**Comparing crystals that contain indium by density, formation energy, mean nearest-neighbour distance and effective hole mass**

Here the calculated density, formation energy, mean nearest-neighbour distance and effective hole mass are shown for 19 crystals that contain indium. The values come from r2SCAN calculations carried out in VASP.

| crystal | density (g/cm³) | formation energy (eV/atom) | mean nearest-neighbour distance (Å) | hole mass (mₑ) |
|---|---|---|---|---|
| Sc3Al3Ga2In3BN12 (P3) | 4.9 | −0.98 | 1.91 | 0.80 |
| ScAl2Ga2InN6 (Cm) | 4.9 | −1.05 | 1.94 | 1.46 |
| AlGa4InAs5P (Cm) | 4.9 | −0.47 | 2.44 | 0.15 |
| GaIn4BAs3P3 (Cm) | 5.1 | −0.26 | 2.33 | 0.11 |
| AlGa4InAs6 (P3m1) | 5.1 | −0.44 | 2.47 | 0.18 |
| ScAlIn2N4 (I-4m2) | 6.5 | −0.75 | 2.14 | 0.84 |
| Y6ScInN8 (P2/m) | 6.0 | −1.77 | 2.39 | 0.49 |
| AlGa2In2Sb5 (C222_1) | 5.3 | −0.22 | 2.71 | 0.07 |
| AlIn5N6 (P31m) | 6.5 | −0.37 | 2.04 | 0.25 |
| Al10GaInAs12 (Amm2) | 4.0 | −0.59 | 2.46 | 0.27 |
| Sc3AlIn2N6 (C2/m) | 5.8 | −1.24 | 2.20 | 0.69 |
| GaInS2 (I222) | 4.4 | −0.55 | 2.54 | 0.53 |
| AlIn2AsP2 (I-4m2) | 4.4 | −0.47 | 2.49 | 0.21 |
| Sc3Al2InN6 (Amm2) | 4.3 | −1.48 | 2.01 | 0.44 |
| InCuW2O8 (C2/c) | 8.0 | −2.01 | 1.90 | 1.97 |
| Al3GaInP5 (R3m) | 3.3 | −0.60 | 2.38 | 0.36 |
| Al2GaInSb4 (P-42m) | 4.9 | −0.23 | 2.70 | 0.13 |
| GdInN2 (R-3m) | 8.9 | −0.90 | 2.40 | 0.61 |
| Sc5InN6 (P4/mmm) | 5.0 | −1.82 | 2.24 | 0.38 |

The two ends of the formation energy column are AlGa2In2Sb5, whose value of −0.22 eV/atom is the highest, and InCuW2O8, whose value of −2.01 eV/atom is the lowest. Across most of the table, the crystals with a larger effective hole mass are the ones with a lower formation energy. This does not hold for ScAlIn2N4 and Sc5InN6. Although ScAlIn2N4 has the larger effective hole mass of the two (0.84 mₑ against 0.38 mₑ), its formation energy is higher, at −0.75 eV/atom against −1.82 eV/atom. Another case that does not follow the tendency is Sc3Al3Ga2In3BN12 compared with Y6ScInN8. With 0.80 mₑ, Sc3Al3Ga2In3BN12 has the larger effective hole mass of the two, against 0.49 mₑ for Y6ScInN8, but its formation energy of −0.98 eV/atom is higher than the −1.77 eV/atom found for Y6ScInN8. If only the 7 crystals that contain scandium are considered, the mean formation energy is −1.30 eV/atom. The remaining crystals give a mean of −0.59 eV/atom.